In this example we computed the mean nearest-neighbour distance and electron affinity of 9 films with (0001) faces. Every calculation used r2SCAN and was run in the unnamed code.

| crystal | crystal structure | film | mean nearest-neighbour distance (Å) | electron affinity (eV) |
|---|---|---|---|---|
| Y2O3(0001) | P-3m1 | 11.6 Å | 2.273 | 1.81 |
| In2O3(0001) | R-3c | 7.3 Å | 2.063 | 4.62 |
| GaInO3(0001) | R-3 | 14.3 Å | 1.981 | 3.89 |
| InCu3O2(0001) | R-3m | 13.0 Å | 1.929 | 3.97 |
| TiFeO3(0001) | R-3 | 9.2 Å | 1.908 | 3.95 |
| MgGeO3(0001) | R-3 | 9.3 Å | 1.889 | 1.27 |
| MgNiO3(0001) | R-3 | 4.5 Å | 1.863 | 2.83 |
| Ge3N4(0001) | P6_3/m | 7.8 Å | 1.791 | 4.97 |
| Si3N4(0001) | P6_3/m | 5.8 Å | 1.654 | 3.55 |

- Of all the crystals, Ge3N4(0001) had the largest electron affinity (4.97 eV), while MgGeO3(0001) had the smallest (1.27 eV).
- We also compared the electron affinity with the mean nearest-neighbour distance, but in this table the two showed no clear relation.
- Averaged over the 3 crystals that contain indium, the electron affinity was 4.16 eV. Averaged over the others, it was 3.06 eV.